The maximum zone-centre phonon frequency without LO shift and mean nearest-neighbour distance shown here were obtained from r2SCAN calculations in the unnamed code for 9 crystals of space group P-43m.

<table>
<tr><th>crystal</th><th>max. phonon at Γ, no LO shift (cm⁻¹)</th><th>mean nearest-neighbour distance (Å)</th></tr>
<tr><td>Hg3PbTe4</td><td>117.31</td><td>2.9024</td></tr>
<tr><td>AlIn3As4</td><td>328.01</td><td>2.5401</td></tr>
<tr><td>Mg3ZnS4</td><td>344.58</td><td>2.3921</td></tr>
<tr><td>MgZn3S4</td><td>364.71</td><td>2.3540</td></tr>
<tr><td>Fe7RhRe4Si4</td><td>336.68</td><td>2.4693</td></tr>
<tr><td>In4BiSb3</td><td>168.26</td><td>2.8544</td></tr>
<tr><td>Zn3BeS4</td><td>489.94</td><td>2.2128</td></tr>
<tr><td>Ta3SiGe4</td><td>300.61</td><td>2.4577</td></tr>
<tr><td>TaCu3Se4</td><td>279.61</td><td>2.4453</td></tr>
</table>

The mean nearest-neighbour distance ranged from 2.2128 Å for Zn3BeS4 to 2.9024 Å for Hg3PbTe4. I found that a larger mean nearest-neighbour distance usually went together with a lower maximum zone-centre phonon frequency without LO shift. AlIn3As4 and TaCu3Se4 went against this. With 2.5401 Å, AlIn3As4 had a larger mean nearest-neighbour distance than TaCu3Se4, which had 2.4453 Å. Even so, the maximum zone-centre phonon frequency without LO shift of AlIn3As4, 328.01 cm⁻¹, was higher than that of TaCu3Se4, 279.61 cm⁻¹.